### Calculated mean nearest-neighbour distance, formation energy and density of crystals of space group Cc

This exercise uses calculated data for 14 crystals of space group Cc. The table gives mean nearest-neighbour distance, formation energy and density, obtained with PBEsol in Quantum ESPRESSO.

```
crystal      mean nearest-neighbour distance (Å)  formation energy (eV/atom)  density (g/cm³)
MgAg2SnTe3S                                2.576                      -0.309            5.386
Li2GeS3                                    2.257                      -0.916            2.535
Au2GeS3                                    2.282                      -0.074            7.255
Mg2SiGeO6                                  1.747                      -2.554            3.573
TiAlWSn3                                   2.753                      -0.057            8.478
Ag2GeS3                                    2.304                      -0.235            4.949
TiMoN2                                     2.128                      -1.213            7.409
Si2Ge3Sn                                   2.430                       0.038            4.651
Cu2GeS3                                    2.237                      -0.371            4.590
Ag2HgSnTe3S                                2.596                      -0.108            6.492
GaAuO3                                     1.946                      -0.879            8.839
LiAgSe3C                                   2.098                       0.013            4.894
Ga2PbO4                                    1.906                      -1.706            6.468
ScBiO3                                     2.104                      -2.414            7.477
```

- For Si2Ge3Sn the formation energy is 0.038 eV/atom, the highest value in the table. For Mg2SiGeO6 it is -2.554 eV/atom, the lowest value.
- The mean nearest-neighbour distance and the formation energy go roughly hand in hand here. A larger mean nearest-neighbour distance generally comes with a higher formation energy.
- MgAg2SnTe3S and LiAgSe3C run against this tendency. Although MgAg2SnTe3S has the larger mean nearest-neighbour distance (2.576 Å, compared with 2.098 Å for LiAgSe3C), its formation energy of -0.309 eV/atom is lower than the 0.013 eV/atom of LiAgSe3C.
- Take Cu2GeS3 -0.371 eV/atom, Ag2GeS3 -0.235 eV/atom, Au2GeS3 -0.074 eV/atom. From one member to the next, a single element is replaced by the one below it in its group. Each step increases the formation energy.
- Two crystals can match in the mean nearest-neighbour distance and still differ in the formation energy. For TiMoN2 and LiAgSe3C the mean nearest-neighbour distances are 2.128 Å and 2.098 Å. The formation energies are -1.213 eV/atom and 0.013 eV/atom.